# Worked example: density of states near the Fermi level and volume per atom of crystals of space group R-3m that contain tellurium

The density of states near the Fermi level and volume per atom of 9 crystals of space group R-3m that contain tellurium were calculated with r2SCAN. The program was VASP. The results are in the table.

| crystal | DOS within 0.2 eV of the Fermi level (states/eV per atom) | volume per atom (Å³) |
|---|---|---|
| In2TeO | 0.287 | 21.343 |
| GaCuTe2 | 0.584 | 22.592 |
| HgZnTe2 | 0.561 | 25.923 |
| Hg2TeSe | 0.567 | 26.060 |
| In2TeSe | 0.483 | 27.697 |
| GeBi2Te2Se2 | 0.398 | 28.741 |
| Cd4SnTe5 | 0.144 | 28.824 |
| ScInTe2 | 0.211 | 30.916 |
| MgTe2 | 0.132 | 32.939 |

The density of states near the Fermi level and the volume per atom mostly move in opposite ways. A crystal with a higher density of states near the Fermi level usually has a smaller volume per atom. The trend fails for Hg2TeSe and In2TeO. Their density of states near the Fermi level values are 0.567 states/eV per atom and 0.287 states/eV per atom. Their volume per atom values are 26.060 Å³ and 21.343 Å³. The volume per atom of Hg2TeSe is larger, although its density of states near the Fermi level is higher. Now group the crystals. Those that contain selenium number 3. Their density of states near the Fermi level averages 0.483 states/eV per atom, against 0.320 states/eV per atom for the others.